We calculate the bulk modulus and Young's modulus of 7 crystals of space group Pm. We use PBEsol and run the calculations in VASP 6.6.1. The table below shows the results.

| crystal | bulk modulus (GPa) | Young's modulus (GPa) |
|---|---|---|
| MgBe3O4 | 182 | 231 |
| ZnBe2CdO4 | 151 | 163 |
| AlGa2In3P6 | 75 | 102 |
| GaAl3As4 | 72 | 99 |
| Mg2ZnCdO4 | 121 | 96 |
| Al2In2AsP3 | 72 | 93 |
| LaScBr4Cl2 | 14 | 22 |

As a rule, a higher bulk modulus comes with a higher Young's modulus. The rule is a tendency, not a law. An exception is Mg2ZnCdO4 against AlGa2In3P6: Mg2ZnCdO4 has the higher bulk modulus of the two (121 GPa against 75 GPa), yet its Young's modulus of 96 GPa is lower than that of AlGa2In3P6 (102 GPa).